For 9 crystals that contain iron, degree of spin polarisation near the Fermi level, density of states near the Fermi level and maximum atomic spin moment were calculated with LDA in Quantum ESPRESSO and are given in the table. Relaxation of the structures had been done with rev-vdW-DF2, ahead of the calculations listed here.

| crystal | degree of spin polarisation (%) | DOS within 0.2 eV of the Fermi level (states/eV per atom) | max. spin moment of an atom (μB) |
|---|---|---|---|
| CrFeI4 (Cm) | 19 | 1.191 | 3.56 |
| FeTe2 (CdI2 type) | 64 | 1.167 | 1.17 |
| FeCuI4 (P2/m) | 30 | 1.057 | 3.45 |
| FeI3 (P6_3/mcm) | 70 | 0.980 | 1.10 |
| CrFeBr4 (Cm) | 33 | 0.885 | 3.43 |
| CrFeCl4 (Cm) | 43 | 0.676 | 3.41 |
| Ga2FeS4 (P-3m1) | 47 | 0.594 | 3.17 |
| TaFeTe4 (P2/m) | 34 | 0.583 | 0.84 |
| FeAgH4 (Cmmm) | 72 | 0.510 | 1.54 |

In most pairs of crystals, the one with the higher degree of spin polarisation near the Fermi level had the smaller maximum atomic spin moment. Against this tendency, FeAgH4 had a higher degree of spin polarisation near the Fermi level than TaFeTe4 (72 % and 34 %) but a larger maximum atomic spin moment (1.54 μB and 0.84 μB). Of the crystals listed, 3 contain chromium. Their mean maximum atomic spin moment was 3.47 μB, that of the others 1.88 μB.